For 11 crystals that contain lead, the Debye temperature, shear modulus and minimum optical phonon frequency given here were obtained from PBEsol calculations carried out with Quantum ESPRESSO.

| crystal | structure | elastic Debye temperature (K) | shear modulus (GPa) | min. optical phonon at Γ (cm⁻¹) |
|---|---|---|---|---|
| YAuPb | half-Heusler | 213 | 37.99 | 114.93 |
| LiPbH3 | cubic perovskite | 283 | 23.98 | -337.04 |
| CdPb2Se3 | P-3m1 | 194 | 23.98 | 50.90 |
| SnPbTe2 | P4/mmm | 205 | 29.27 | 13.08 |
| BaHf2PbO6 | P4/mmm | 443 | 98.06 | -79.01 |
| Co3PbN | Pm-3m | 373 | 73.30 | 128.28 |
| CsPbBrCl2 | P4/mmm | 148 | 9.57 | -40.20 |
| PbCl2 | fluorite | 168 | 12.82 | 78.68 |
| BaPb | Cmcm | 136 | 14.09 | 40.78 |
| Pb3SeS2 | P-3m1 | 223 | 32.07 | 45.57 |
| Sr3PbO | Pm-3m | 274 | 37.61 | 68.95 |

In general, a higher Debye temperature goes along with a higher shear modulus in this set. LiPbH3 and YAuPb go against this: LiPbH3 has the higher Debye temperature of the two (283 K against 213 K), yet its shear modulus is lower (23.98 GPa against 37.99 GPa).

In the phonon table, negative frequencies stand for imaginary modes, and their presence means that the structure is not stable in the form given here.